# Films with (100) faces: electron affinity, minimum direct gap, ionisation energy and surface energy relative to the bulk and H2

Here are the electron affinity, minimum direct gap, ionisation energy and surface energy relative to the bulk and H2 of 6 films with (100) faces, as obtained from PBEsol calculations with GPAW 26.7.0.

| crystal | crystal structure | film | electron affinity (eV) | minimum direct gap (eV) | ionisation energy (eV) | surface energy against bulk and H2 (J/m²) |
|---|---|---|---|---|---|---|
| SiGe3(100) | P-4m2 | 9.9 Å, H-capped | 3.48 | 0.918 | 4.4 | 0.3 |
| Si2Ge3Sn(100) | I-4m2 | 6.1 Å, H-capped | 3.47 | 0.989 | 4.5 | 0.3 |
| Si3GeSn2(100) | Imm2 | 6.2 Å, H-capped | 3.61 | 0.989 | 4.6 | 0.3 |
| SiGe(100) | Pmma | 5.9 Å, H-capped | 3.23 | 1.461 | 4.7 | 0.3 |
| Si3Sn(100) | Pmn2_1 | 4.0 Å, H-capped | 3.09 | 1.926 | 5.0 | 0.2 |
| GeSiC2(100) | P-4m2 | 7.9 Å, H-capped | 2.75 | 2.132 | 4.8 | −0.2 |

The extremes of the minimum direct gap are GeSiC2(100) at 2.132 eV and SiGe3(100) at 0.918 eV. There is a tendency for the ionisation energy to be higher where the minimum direct gap is larger. Compare GeSiC2(100) with Si3Sn(100): at 2.132 eV against 1.926 eV, the minimum direct gap of GeSiC2(100) is larger, while its ionisation energy of 4.8 eV is lower than the 5.0 eV of Si3Sn(100).